# Work function and density of states near the Fermi level of sheets that contain sulfur

What follows is a table of 8 sheets that contain sulfur with their work function and density of states near the Fermi level. None of the values is measured. All were calculated at the LDA level using PySCF 2.15.1. The structures used here were not relaxed with the same method. They had been relaxed earlier with PBE+D3(BJ).

```
crystal,form,work function (eV),DOS within 0.2 eV of the Fermi level (states/eV per atom)
ReMo2S6,single layer,4.3,0.49
Cr2SeS2,"turned 180°, S over Cr",5.0,0.76
TaS2,4 layers,5.2,0.44
Nb2CS2,3 layers,5.8,0.28
NbWSe2S2,2 layers,5.9,0.59
TaW3S8,2 layers,5.9,0.29
NbWSn2S8,single layer,6.3,0.38
NbS2,"parallel, S over Nb",6.5,0.83
```

The density of states near the Fermi level spans from 0.28 states/eV per atom for Nb2CS2 up to 0.83 states/eV per atom for NbS2. In this set, the density of states near the Fermi level does not follow the work function in any recognisable way.